The following table collects the calculated work function, surface energy and density of states near the Fermi level of 10 films that contain niobium. The calculations were carried out in Quantum ESPRESSO at the PBE level.

| crystal | crystal structure | film | work function (eV) | surface energy (J/m²) | DOS within 0.2 eV of the Fermi level (states/eV per atom) |
|---|---|---|---|---|---|
| Nb2WMo2(010) | Fmm2 | 9.1 Å | 4.52 | 2.64 | 0.898 |
| Nb2CN(100) | Imm2 | 7.5 Å | 3.98 | 2.68 | 0.722 |
| NbMnB2(010) | Amm2 | 6.4 Å | 4.41 | 3.10 | 0.638 |
| TiNbN2(11-20) | P3m1 | 8.0 Å | 3.52 | 1.27 | 0.598 |
| NbNiSi(110) | half-Heusler | 6.0 Å | 4.51 | 1.85 | 0.583 |
| NbP(11-20) | WC type | 8.3 Å | 4.04 | 2.32 | 0.548 |
| Nb2CO(10-10) | R-3m | 5.5 Å | 4.54 | 1.93 | 0.496 |
| Ti2NbN3(100) | C2/m | 12.9 Å | 2.89 | 1.20 | 0.455 |
| Ti4NbN5(001) | Immm | 15.2 Å | 3.05 | 2.53 | 0.445 |
| NbVO4(100) | P-42_1m | 4.7 Å | 5.16 | 0.85 | 0.443 |

The density of states near the Fermi level and the surface energy tend to rise together across the table. Of TiNbN2(11-20) and Ti4NbN5(001), it is TiNbN2(11-20) that has the higher density of states near the Fermi level (0.598 states/eV per atom, against 0.445 states/eV per atom for Ti4NbN5(001)). Its surface energy, however, is lower: 1.27 J/m² against 2.53 J/m². For Ti4NbN5(001) and NbVO4(100), nearly equal values of density of states near the Fermi level (0.445 states/eV per atom, 0.443 states/eV per atom) are accompanied by clearly different values of surface energy (2.53 J/m², 0.85 J/m²).